## Crystals that contain ruthenium compared by mean nearest-neighbour distance and density

We calculated the mean nearest-neighbour distance and density for 6 crystals that contain ruthenium, using RPBE in SIESTA 5.4.2, and collected the results in the table that follows. Unlike the other columns, the mean atomic mass follows from the formula alone.

| crystal | structure | mean nearest-neighbour distance (Å) | mean atomic mass (u) | density (g/cm³) |
|---|---|---|---|---|
| HfTiRuN3 | P3m1 | 2.17 | 61.57 | 9.595 |
| RhRu | R-3m | 2.71 | 101.99 | 11.947 |
| CoNiRuSi6 | Imm2 | 2.36 | 43.02 | 5.081 |
| CoIrRuW | Pmmm | 2.68 | 134.02 | 16.054 |
| Co2PdRuSi8 | P4/mmm | 2.37 | 45.84 | 5.218 |
| Pd4PtRuSi3 | Pm | 2.45 | 89.56 | 10.015 |

If you list the crystals by mean atomic mass, the densities come out in the same order without a single exception. Averaged over the 3 crystals that contain silicon, the density is 6.771 g/cm³. For the remaining ones it is 12.532 g/cm³. Of all the crystals here, the density is highest for CoIrRuW (16.054 g/cm³) and lowest for CoNiRuSi6 (5.081 g/cm³).

Compared with measurement, volumes from RPBE are usually slightly too large, which pushes the densities slightly too low.